### Density and mean nearest-neighbour distance across crystals that contain calcium

PET-MAD-S 1.6+D3(BJ) calculations in UPET gave the density and mean nearest-neighbour distance listed here for 12 crystals that contain calcium. The mean atomic mass follows from the formula alone and was not calculated. These calculations say nothing about whether each crystal can be made, and some of them have only been proposed on paper.

| crystal | density (g/cm³) | mean atomic mass (u) | mean nearest-neighbour distance (Å) |
|---|---|---|---|
| Ca2HN (P-3m1) | 2.493 | 23.8 | 2.448 |
| CaLiAlF6 (P312) | 3.031 | 20.9 | 1.879 |
| CaCd2As2 (P-3m1) | 5.826 | 82.9 | 2.757 |
| Ca2NCl (P-3m1) | 2.875 | 32.4 | 2.552 |
| CaMg3F8 (Immm) | 3.080 | 22.1 | 2.002 |
| Ca2AgSb (Heusler) | 4.935 | 77.4 | 3.235 |
| BaCa2F6 (Immm) | 3.988 | 36.8 | 2.396 |
| Ca2Ge (Pnma) | 3.126 | 50.9 | 3.012 |
| CaCdF4 (Pmmn) | 4.831 | 38.1 | 2.328 |
| Ba2CaMoO6 (Fm-3m) | 5.772 | 50.7 | 2.159 |
| CaPbI4 (P2/m) | 5.054 | 125.8 | 3.149 |
| CsRb4Ca2As3 (I4/mmm) | 3.617 | 78.0 | 3.368 |

- Crystals with a higher mean atomic mass mostly have a higher density as well.
- One exception is CsRb4Ca2As3 compared with Ba2CaMoO6: a higher mean atomic mass (78.0 u against 50.7 u), but a lower density (3.617 g/cm³ against 5.772 g/cm³).
- Although the atoms of CsRb4Ca2As3 are heavier, its volume per atom of 35.8 Å³ against 14.6 Å³ for Ba2CaMoO6 more than makes up for it, so CsRb4Ca2As3 is the less dense of the two.
- Of all entries, CaCd2As2 has the highest density (5.826 g/cm³) and Ca2HN the lowest density (2.493 g/cm³).